# Minimum optical phonon frequency, elastic constant C12, elastic constant C11 and transverse speed of sound of crystals that contain tellurium

The table below gives the minimum optical phonon frequency, elastic constant C12, elastic constant C11 and transverse speed of sound for 11 crystals that contain tellurium, all of them calculated with PET-OMAD-S in UPET 0.3.1.

```
crystal             min. optical phonon at Γ (cm⁻¹)  C12 (GPa)  C11 (GPa)  transverse speed of sound (km/s)
Cs2HgSnTe4 (I-42m)                            30.58        8.5         29                               1.2
Cd2Hg2Te3Se (R3m)                             16.29       32.5         62                               1.4
Zn2HgTe2Se (I-4m2)                            29.53       26.5         81                               1.7
GePbTeSe (R3m)                                47.31       23.5         76                               1.8
KNaAl2Te4 (I422)                              50.89       17.3         33                               1.8
CaPbTe2 (P4/mmm)                              28.08       42.4         69                               1.8
ZnCd2TeS2 (P3m1)                              33.08       38.4         77                               1.9
KYTe2 (R-3m)                                  91.54       15.1         56                               2.0
Be2HgTe2Se (I-4m2)                            35.92       27.6         95                               2.1
MgTe2 (Pa-3)                                  51.14       25.3         73                               2.1
Be4Te3Se (P-4m2)                              75.80       21.6        125                               2.9
```

The transverse speed of sound ranges from 1.2 km/s for Cs2HgSnTe4 to 2.9 km/s for Be4Te3Se. Crystals with a higher minimum optical phonon frequency tend to have a higher transverse speed of sound as well, although the trend is not strict. This does not hold for Cs2HgSnTe4 and CaPbTe2. Although Cs2HgSnTe4 has the higher minimum optical phonon frequency (30.58 cm⁻¹ against 28.08 cm⁻¹), its transverse speed of sound (1.2 km/s) is lower than that of CaPbTe2 (1.8 km/s).

The present results do not establish that every crystal considered here can be synthesized. Some of them are known only from calculations.